Table of density and maximum zone-centre phonon frequency without LO shift, crystals that contain gallium

Calculated values of density and maximum zone-centre phonon frequency without LO shift for 9 crystals that contain gallium follow. Method: MACE-MPA-0+D3(BJ). Program: MACE 0.3.16.

| crystal | density (g/cm³) | max. phonon at Γ, no LO shift (cm⁻¹) |
|---|---|---|
| LuYGa2O6 (I-42m) | 7.595 | 763.17 |
| Al5GaN6 (R32) | 4.031 | 740.55 |
| Ga3In5Se8 (P3m1) | 5.233 | 275.05 |
| ScGaO3 (R-3c) | 5.193 | 693.85 |
| Y2GaInO6 (R3) | 5.843 | 597.59 |
| Ga2GeS (I-42d) | 4.605 | 262.48 |
| Ga3In3TeSe5 (Cm) | 5.313 | 253.84 |
| GaCuI4 (P2/m) | 5.855 | 176.03 |
| GaAlSb2 (Cm) | 4.912 | 305.43 |

No trend links the density to the maximum zone-centre phonon frequency without LO shift among the listed crystals. Ga3In5Se8 and ScGaO3 have nearly the same density (5.233 g/cm³ and 5.193 g/cm³) but clearly different maximum zone-centre phonon frequency without LO shift (275.05 cm⁻¹ and 693.85 cm⁻¹).